Mean nearest-neighbour distance and elastic constant C11 in crystals that contain zinc, computed values

We ran SevenNet-0+D3(BJ) calculations in SevenNet for 7 crystals that contain zinc. The table shows the resulting mean nearest-neighbour distance and elastic constant C11.

```
crystal    structure  mean nearest-neighbour distance (Å)  C11 (GPa)
ZnCl2       P4_2/nmc                                 2.29         54
Zn4TeSeS2       P3m1                                 2.40         93
MgZnRh4O8      F-43m                                 2.02        154
ZnO         wurtzite                                 1.99        189
MgZnGa4O8      F-43m                                 1.99        221
MgZnAl4O8      F-43m                                 1.93        263
MgZnCo4O8      F-43m                                 1.93        325
```

Crystals with a higher elastic constant C11 tend to have a smaller mean nearest-neighbour distance. The trend is not strict. For Zn4TeSeS2 the elastic constant C11 is 93 GPa, for ZnCl2 it is 54 GPa. So Zn4TeSeS2 has the higher elastic constant C11. But the mean nearest-neighbour distance of Zn4TeSeS2 (2.40 Å) is larger than that of ZnCl2 (2.29 Å).